The degree of spin polarisation near the Fermi level, net spin moment per atom, density of states near the Fermi level and Fermi velocity of 7 crystals of space group P4/mmm in this table come from PBEsol calculations in FLEUR. Atomic positions and cells were first relaxed with LDA.

| crystal | degree of spin polarisation (%) | net moment per atom (μB) | DOS within 0.2 eV of the Fermi level (states/eV per atom) | mean Fermi velocity (×10⁵ m/s) |
|---|---|---|---|---|
| CoNiC2 | 23.7 | 0.224 | 0.69 | 4.1 |
| MnAl2Ni | 28.1 | 0.501 | 0.44 | 4.5 |
| MnZn2Ni | 36.4 | 0.669 | 0.61 | 4.1 |
| MnNiAg2 | 35.9 | 1.058 | 0.55 | 3.9 |
| FeNiPt2 | 53.3 | 1.157 | 0.85 | 3.5 |
| Fe2CoNi | 36.7 | 1.342 | 1.41 | 2.4 |
| FeCo2Ni | 40.4 | 1.546 | 0.97 | 3.0 |

- Degree of spin polarisation near the Fermi level ranges from 23.7 % for CoNiC2 to 53.3 % for FeNiPt2.
- The degree of spin polarisation near the Fermi level and the net spin moment per atom tend to rise together: a higher degree of spin polarisation near the Fermi level mostly comes with a larger net spin moment per atom.
- MnZn2Ni does not fit this trend. Its degree of spin polarisation near the Fermi level is higher than that of MnNiAg2 (36.4 % against 35.9 %), yet its net spin moment per atom is smaller (0.669 μB against 1.058 μB).
- 3 crystals here contain iron. Their degree of spin polarisation near the Fermi level averages 43.5 %, against 31.0 % for the others.
- MnZn2Ni and Fe2CoNi have nearly the same degree of spin polarisation near the Fermi level, 36.4 % and 36.7 %, but their net spin moment per atom differs clearly: 0.669 μB against 1.342 μB.